Gap between filled and empty levels and outward shift of the neighbours for point defects in crystals that contain selenium

Listed: 8 point defects in crystals that contain selenium, with their gap between filled and empty levels and outward shift of the neighbours from LDA calculations in CP2K 2026.2.

| crystal | crystal structure | defect | gap between filled and empty levels (eV) | mean outward shift of neighbours (Å) |
|---|---|---|---|---|
| SnSeS | R3m | S-on-Sn antisite (site 1 of 2), cell of 24 atoms | 0.3 | -0.090 |
| BiSb3Se6 | – | Se vacancy (site 4 of 6), sheet, cell of 19 atoms | 0.0 | -0.121 |
| Ge4SnTe4Se | R3m | Se-on-Ge antisite (site 3 of 4), cell of 30 atoms | 0.0 | 0.131 |
| Ge2SnTe2Se | P3m1 | Se-on-Ge antisite (next to 6 Te), cell of 24 atoms | 0.0 | 0.050 |
| GeSb2Te2Se2 | R3m | Ge-on-Sb antisite (next to 3 Sb and 3 Te), cell of 28 atoms | 0.0 | -0.096 |
| Cd4Te3Se | R3m | Cd vacancy (site 1 of 2), −3% biaxial strain in the (111) plane, cell of 31 atoms | 0.0 | -0.344 |
| BiSbTe2Se | P1 | Bi vacancy (next to 2 Se and 4 Te), cell of 29 atoms | 0.0 | -0.042 |
| GaCuSe2 | I-42d | Ga-on-Cu antisite, cell of 32 atoms | 0.0 | 0.123 |

The outward shift of the neighbours is largest for the Se-on-Ge antisite in Ge4SnTe4Se (0.131 Å) and smallest for the Cd vacancy in Cd4Te3Se (-0.344 Å). Gap between filled and empty levels and outward shift of the neighbours appear unrelated in these data.